# Worked example: formation energy, volume per atom and effective electron mass of crystals that contain silicon

Here are 10 crystals that contain silicon together with their formation energy, volume per atom and effective electron mass. These values are calculated, not measured: the method is PBE, and the program is CP2K 2026.2. The mean atomic mass is not a result of the calculations. It follows directly from the chemical formula.

| crystal | structure | formation energy (eV/atom) | volume per atom (Å³) | mean atomic mass (u) | electron mass (mₑ) |
|---|---|---|---|---|---|
| HfSiGeS6 | P2 | −0.539 | 32.398 | 52 | 0.928 |
| Hf2SiGeO8 | Cm | −2.692 | 26.219 | 49 | 0.825 |
| ZnHgSiS4 | I-4 | −0.588 | 23.325 | 60 | 0.226 |
| HfSiSn2O8 | C2 | −2.041 | 20.760 | 48 | 0.751 |
| ZrSiSnO6 | P2 | −2.309 | 20.728 | 37 | 1.149 |
| LuYSi2O7 | C2 | −3.168 | 13.064 | 39 | 0.496 |
| Lu2Si2O7 | C2/m | −3.154 | 12.861 | 47 | 0.468 |
| MgSi2SnO7 | C2 | −2.360 | 11.782 | 28 | 0.444 |
| ZrSi2SnO8 | I-4m2 | −2.500 | 11.290 | 33 | 0.414 |
| ScTaSi2O8 | I-4m2 | −2.905 | 10.559 | 34 | 1.762 |

Now compare volume per atom with mean atomic mass. On the whole, the crystals with a larger volume per atom are also the ones whose mean atomic mass is higher. Compare ZrSiSnO6 and Lu2Si2O7. ZrSiSnO6 has the larger volume per atom, 20.728 Å³ against 12.861 Å³. But its mean atomic mass, 37 u, is lower than the 47 u of Lu2Si2O7.

The same kind of exception turns up again for MgSi2SnO7 and ScTaSi2O8. Here MgSi2SnO7 has the larger volume per atom, 11.782 Å³ against 10.559 Å³ for ScTaSi2O8, yet its mean atomic mass of 28 u is lower than the 34 u found for ScTaSi2O8. The volume per atom ranges from 10.559 Å³ for ScTaSi2O8 up to 32.398 Å³ for HfSiGeS6. Among the crystals, 3 contain hafnium. Their volume per atom averages 26.459 Å³, and that of the other crystals averages 14.801 Å³.

The volumes here come from PBE, which usually gives them slightly too large, so the densities are slightly too low.